Calculated Poisson's ratio, elastic constant C33 and mean nearest-neighbour distance for crystals that contain zirconium

Below are 7 crystals that contain zirconium. For each, the Poisson's ratio, elastic constant C33 and mean nearest-neighbour distance are given. The values come from MACE-MPA-0 calculations in MACE.

\begin{tabular}{lrrr}
\hline
crystal & Poisson's ratio & C33 (GPa) & mean nearest-neighbour distance (Å) \\
\hline
Ba2Zr3PbO9 (P4/mmm) & 0.28 & 287 & 2.29 \\
Ba3ZrRu2O9 (P4/mmm) & 0.30 & 257 & 2.21 \\
Zr3N (R-3c) & 0.32 & 231 & 2.27 \\
ZrCo2Pt2 (I4/mmm) & 0.40 & 243 & 2.59 \\
ZrNb2VN4 (P3m1) & 0.27 & 523 & 2.18 \\
Sr3Zr2RuO9 (P4/mmm) & 0.28 & 307 & 2.21 \\
ZrHfMoN3 (I4mm) & 0.33 & 440 & 2.21 \\
\hline
\end{tabular}

ZrNb2VN4 has the highest elastic constant C33 in the table, 523 GPa. Zr3N has the lowest elastic constant C33, 231 GPa. The mean nearest-neighbour distance and the elastic constant C33 tend to move in opposite directions. A larger mean nearest-neighbour distance usually comes with a lower elastic constant C33.

An exception: Ba2Zr3PbO9 has a larger mean nearest-neighbour distance than Ba3ZrRu2O9 (2.29 Å against 2.21 Å). Its elastic constant C33 is higher all the same (287 GPa against 257 GPa). Of the crystals listed, 3 contain nitrogen. Mean elastic constant C33: 398 GPa. Mean for the remainder: 274 GPa.